This data set contains 7 films with (10-10) faces that contain germanium. For each, GPAW with PBE provides the calculated minimum direct gap, electron affinity and ionisation energy.

| crystal | crystal structure | film | minimum direct gap (eV) | electron affinity (eV) | ionisation energy (eV) |
|---|---|---|---|---|---|
| GeTe(10-10) | – | 7 Å, Te at the surface | 0.4 | 4.120 | 4.37 |
| Ge(10-10) | R-3 | 9.4 Å, H-capped | 0.7 | 4.167 | 4.49 |
| Ge2TeSe(10-10) | – | 7 Å, Se at the surface | 0.2 | 4.500 | 4.66 |
| GeSn(10-10) | P-3m1 | 3.8 Å, H-capped | 0.4 | 4.207 | 4.59 |
| SiGe(10-10) | R-3m | 3.4 Å, H-capped | 2.3 | 2.981 | 5.23 |
| SiGe3(10-10) | P6_3mc | 3.5 Å, H-capped | 1.7 | 3.288 | 4.92 |
| Ge2TeS(10-10) | – | 7 Å, S at the surface | 0.2 | 4.715 | 4.88 |

SiGe(10-10) shows the smallest electron affinity (2.981 eV), while Ge2TeS(10-10) shows the largest (4.715 eV). As a rule, though not without exceptions, the minimum direct gap is smaller where the electron affinity is larger. The tendency does not hold for Ge(10-10) and GeTe(10-10). Although Ge(10-10) has a larger electron affinity (4.167 eV, against 4.120 eV for GeTe(10-10)), its minimum direct gap of 0.7 eV is larger than the 0.4 eV of GeTe(10-10). Averaged over the 3 crystals that contain tellurium, the electron affinity comes to 4.445 eV. The other crystals give a mean of 3.661 eV.